Calculated density and mean nearest-neighbour distance of crystals of space group Pmm2 that contain antimony

Listed below are the density and mean nearest-neighbour distance of 8 crystals of space group Pmm2 that contain antimony, as calculated with PBEsol in VASP 6.6.1. The mean atomic mass is not a result of the calculations but follows directly from the chemical formula.

| crystal | mean atomic mass (u) | density (g/cm³) | mean nearest-neighbour distance (Å) |
|---|---|---|---|
| InAu6Sb | 177.30 | 16.02 | 2.91 |
| CoPdSbAs | 90.51 | 9.02 | 2.48 |
| GaBSbP | 58.32 | 5.21 | 2.15 |
| TaZn2SbAs4 | 91.64 | 6.15 | 2.48 |
| AlGa5Sb5As | 88.28 | 5.30 | 2.61 |
| TaNb3Sb2As2 | 106.63 | 9.33 | 2.67 |
| Al3BSb4 | 72.35 | 4.77 | 2.54 |
| GaIn3Bi3Sb | 145.36 | 8.67 | 3.05 |

The mean nearest-neighbour distance is largest for GaIn3Bi3Sb (3.05 Å) and smallest for GaBSbP (2.15 Å). In most cases, the mean nearest-neighbour distance is larger where the mean atomic mass is higher. The tendency does not hold for TaZn2SbAs4 and AlGa5Sb5As. With a mean atomic mass of 91.64 u, TaZn2SbAs4 exceeds AlGa5Sb5As (88.28 u), but its mean nearest-neighbour distance, 2.48 Å, is smaller than that of AlGa5Sb5As, 2.61 Å.